For 17 crystals that contain cobalt, the table gives the density and formation energy as calculated with PBE. The calculations were run in VASP.

```
crystal,density (g/cm³),formation energy (eV/atom)
Fe2Co3Ag3 (P4mm),9.1,0.2342
Co3NiSn4 (R3),9.2,0.0306
CoCuPt (I4mm),13.5,-0.0047
CoNi2RuSi8 (Cm),5.1,-0.3921
Co3PdSi3Ge (Pm),7.1,-0.4487
Al5Co2Rh3 (C2/m),7.3,-0.8673
Cs2MnCoI6 (P-3m1),4.6,-0.8858
MnFe2Co4Ni5 (Pmm2),8.6,-0.0424
CoIrMo6 (Pm-3),11.4,-0.0126
Co2PdPtO4 (P2/m),9.5,-0.8612
Cr3Co2O5 (R-3m),5.9,-0.9759
CoNiCu2 (P4mm),8.9,0.0469
FeCoNi2 (P4mm),8.7,-0.0152
Nb2GaCoS2 (Pm),6.8,-0.6164
FeCoNi5Pt (P4/mmm),10.7,-0.0621
NbCoMo2O10 (P4mm),4.1,-1.9087
Ti2CoNiSi2 (P2_1/m),5.7,-0.8245
```

Fe2Co3Ag3 has the highest formation energy in the table, 0.2342 eV/atom, and NbCoMo2O10 the lowest, -1.9087 eV/atom. There is a general tendency for the density and the formation energy to rise together, though not in every case. Al5Co2Rh3 and CoNi2RuSi8 go against this. The density of Al5Co2Rh3 is higher (7.3 g/cm³ against 5.1 g/cm³), but its formation energy is lower than that of CoNi2RuSi8 (-0.8673 eV/atom against -0.3921 eV/atom). Of Co2PdPtO4 and MnFe2Co4Ni5, Co2PdPtO4 has the higher density, 9.5 g/cm³ to 8.6 g/cm³, and still its formation energy (-0.8612 eV/atom) is lower than that of MnFe2Co4Ni5 (-0.0424 eV/atom). So this pair breaks the tendency too. Taking the 3 crystals that contain oxygen on their own, their formation energy averages -1.2486 eV/atom, against -0.2757 eV/atom for the rest.